## Lattice thermal conductivity at 300 K and Debye temperature for crystals with the zinc-blende structure

For 10 crystals with the zinc-blende structure I ran PET-MAD-S 1.6 calculations in UPET. The table shows the resulting lattice thermal conductivity at 300 K and Debye temperature.

```
crystal  lattice thermal conductivity at 300 K (W/(m K))  elastic Debye temperature (K)
SiC                                               464.32                        1100.21
AlN                                               298.33                         960.48
BeS                                               162.95                         719.64
GaN                                               222.00                         624.14
MgO                                               111.36                         618.67
AlP                                               116.21                         544.91
SiGe                                              141.08                         414.65
MgSe                                               26.55                         259.75
ZnTe                                               28.69                         225.73
InAs                                               24.22                         224.55
```

I get the highest Debye temperature for SiC, 1100.21 K, and the lowest Debye temperature for InAs, 224.55 K. As a rough trend, the entries with a higher Debye temperature also have a higher lattice thermal conductivity at 300 K. One case that doesn't fit is MgO compared with SiGe. The Debye temperature of MgO is 618.67 K and that of SiGe is 414.65 K, but the lattice thermal conductivity at 300 K of MgO (111.36 W/(m K)) is lower than the 141.08 W/(m K) of SiGe.